Computed maximum zone-centre phonon frequency without LO shift, Young's modulus and minimum optical phonon frequency for crystals that contain vanadium

Listed here are the maximum zone-centre phonon frequency without LO shift, Young's modulus and minimum optical phonon frequency of 9 crystals that contain vanadium. Each value was computed with MACE-MPA-0 in MACE 0.3.16.

```
crystal             max. phonon at Γ, no LO shift (cm⁻¹)  Young's modulus (GPa)  min. optical phonon at Γ (cm⁻¹)
V2Ni6Si3Ge (P3m1)                                  342.2                  98.51                            60.14
V2MnCoP2 (R3m)                                     341.9                 145.14                            99.70
V6NiCu (Pm-3)                                      178.1                 148.58                            85.26
NbVCS (R3m)                                        398.3                 171.79                           118.27
VCo2NiSi2 (Pmn2_1)                                 388.5                 179.74                            88.59
VCr3Si4 (R3)                                       423.4                 232.57                           138.67
HfV2CN2 (P3m1)                                     523.6                 341.84                           119.81
Nb2VCN2 (P-3m1)                                    505.1                 342.87                            87.84
VCrB7C (Pm)                                        837.2                 493.68                           186.27
```

In general, the higher the maximum zone-centre phonon frequency without LO shift, the higher the Young's modulus. An exception is V2Ni6Si3Ge. It has a higher maximum zone-centre phonon frequency without LO shift than V6NiCu (342.2 cm⁻¹ and 178.1 cm⁻¹), yet a lower Young's modulus (98.51 GPa and 148.58 GPa). Of these crystals, VCrB7C has the highest Young's modulus, at 493.68 GPa. V2Ni6Si3Ge has the lowest Young's modulus, at 98.51 GPa. The 4 crystals that contain carbon have a mean Young's modulus of 337.55 GPa. The rest average 160.91 GPa. Some of these crystals exist only on paper. Calculations of this kind do not show which ones can be made.